# Calculated density of states near the Fermi level, lattice parameter c and mean nearest-neighbour distance for crystals of space group P6_3/mmc that contain carbon

We calculate the density of states near the Fermi level, lattice parameter c and mean nearest-neighbour distance of 6 crystals of space group P6_3/mmc that contain carbon with PW91, using SIESTA, and collect the results below.

```
crystal  DOS within 0.2 eV of the Fermi level (states/eV per atom)  c (Å)  mean nearest-neighbour distance (Å)
Nb2SnC                                                        0.45  13.94                                2.409
Hf2SnC                                                        0.38  14.53                                2.488
Zr2AlC                                                        0.34  14.62                                2.491
Zr2SnC                                                        0.40  14.76                                2.520
Zr2InC                                                        0.29  15.12                                2.530
Zr2TlC                                                        0.31  15.14                                2.537
```

Every crystal holds the same place in the order by lattice parameter c as in the order by mean nearest-neighbour distance. Zr2TlC has the largest mean nearest-neighbour distance in the table, at 2.537 Å, and Nb2SnC the smallest, at 2.409 Å.